**Calculated values of density and mean nearest-neighbour distance, crystals of two elements**

For 12 crystals of two elements, the density and mean nearest-neighbour distance were calculated with PBE in the unnamed plane-wave code. The results are given below. Mean atomic masses are taken from the chemical formulas, not from the calculations.

```
crystal           density (g/cm³)  mean nearest-neighbour distance (Å)  mean atomic mass (u)
PdPt2 (P-3m1)              17.746                                 2.79                165.53
TaMo3 (P4/mmm)             11.921                                 2.76                117.20
In4Ag (I4/mmm)              7.526                                 3.17                113.43
GaSn (I-4m2)                6.526                                 2.89                 94.22
MgTe (wurtzite)             3.657                                 2.82                 75.95
NiAs (NiAs type)            7.632                                 2.45                 66.81
InN (rock salt)             8.207                                 2.35                 64.41
Fe3C (Pnma)                 7.887                                 1.97                 44.89
SbF3 (Fm-3m)                6.421                                 2.47                 44.69
V2O5 (R-3m)                 2.405                                 1.67                 25.98
Al2O3 (C2/m)                3.507                                 1.80                 20.39
BeO (P4_2/mnm)              2.850                                 1.63                 12.51
```

Crystals with a higher mean atomic mass tend to have a larger mean nearest-neighbour distance as well, though not without exception. PdPt2 is an exception to this: its mean atomic mass is higher than that of In4Ag (165.53 u against 113.43 u), yet its mean nearest-neighbour distance is smaller (2.79 Å against 3.17 Å).

Likewise, TaMo3 has a higher mean atomic mass than GaSn (117.20 u and 94.22 u), while its mean nearest-neighbour distance of 2.76 Å is smaller than the 2.89 Å found for GaSn. Of the crystals in the table, In4Ag has the largest mean nearest-neighbour distance, at 3.17 Å, and BeO has the smallest mean nearest-neighbour distance, at 1.63 Å.